Computed shortest interatomic distance, volume per atom and c/a ratio of crystals of space group P6_3/mcm

Calculations with PBEsol in the unnamed plane-wave code give the shortest interatomic distance, volume per atom and c/a ratio of 6 crystals of space group P6_3/mcm. The table collects the results. The mean atomic mass in the table was not computed. It is fixed by the chemical formula.

```
crystal  shortest distance (Å)  mean atomic mass (u)  volume per atom (Å³)   c/a
Mn5Ge3                    2.42                  61.6                 12.97  0.69
Ti5Si3                    2.53                  40.4                 15.04  0.69
Nb5Si3                    2.59                  68.6                 15.94  0.70
Y5Ge3                     2.90                  82.8                 24.32  0.75
RuBr3                     2.48                  85.2                 26.77  0.89
La5Si3                    3.04                  97.4                 28.50  0.75
```

Crystals with a higher mean atomic mass tend to have a larger c/a ratio as well. The rule is not strict. La5Si3 is an exception. Its mean atomic mass is higher than that of RuBr3 (97.4 u against 85.2 u). Yet its c/a ratio, 0.75, is smaller than that of RuBr3, 0.89. The mean c/a ratio is 0.71 among the 3 crystals that contain silicon. It is 0.78 among all other entries.